## Calculated elastic constant C44 and minimum optical phonon frequency for crystals that contain selenium

MACE-MPA-0+D3(BJ) calculations with MACE 0.3.16 were performed for 14 crystals that contain selenium, and the resulting elastic constant C44 and minimum optical phonon frequency are given in the table.

```
crystal,structure,C44 (GPa),min. optical phonon at Γ (cm⁻¹)
Bi4As2Se3,P-3m1,24,24
MnBi2Te2Se2,R3m,23,33
MgZn2Se3,P3m1,16,26
In2SeS,P6_3mc,15,24
In2SeS,P-6m2,14,24
Ga2TeSe,R3m,13,51
MgCdSeS,R3m,12,42
Ga2In2TeSe3,P3m1,12,21
Mo4SeS7,P3m1,10,15
Cd3Hg2SeS4,R3m,10,17
MoSeS,P-3m1,10,20
Ga3In5Se8,P3m1,10,12
Hf4SeS7,P3m1,9,50
MnCdSe2,R3m,8,30
```

For the crystals considered here, elastic constant C44 and minimum optical phonon frequency vary largely independently of each other. Among the crystals listed, Ga2TeSe exhibits the highest minimum optical phonon frequency, at 51 cm⁻¹, while Ga3In5Se8 exhibits the lowest, at 12 cm⁻¹.

It is not shown by such calculations that all of these crystals can be produced, and several are known only from theory.